The table below lists the density and volume per atom of 9 crystals of space group Pa-3, which I calculated with PBEsol in Quantum ESPRESSO. The mean atomic mass in the table is not a calculated result. It follows from the formula.

```
crystal,mean atomic mass (u),density (g/cm³),volume per atom (Å³)
VS2,38.4,4.0,15.8
SiSb2,90.5,6.2,24.3
CoTe2,104.7,8.6,20.1
AlSb,74.4,4.7,26.4
MgH2,8.8,1.6,9.1
CoS2,41.0,5.2,13.0
BaSb2,127.0,4.8,43.7
OsSe2,116.1,11.1,17.4
CoP2,40.3,5.2,12.8
```

- As a rule in this table, a higher density goes together with a higher mean atomic mass.
- SiSb2 and BaSb2 go against this. SiSb2 has the higher density of the two, 6.2 g/cm³ compared with 4.8 g/cm³, but its mean atomic mass, 90.5 u, is lower than the 127.0 u of BaSb2.
- I checked why BaSb2 falls behind SiSb2 in density when its atoms are heavier. The volume per atom is 43.7 Å³ for BaSb2 and 24.3 Å³ for SiSb2, and density is mass over volume per atom, so the extra room settles it.
- I get the highest density for OsSe2, at 11.1 g/cm³, and the lowest density for MgH2, at 1.6 g/cm³.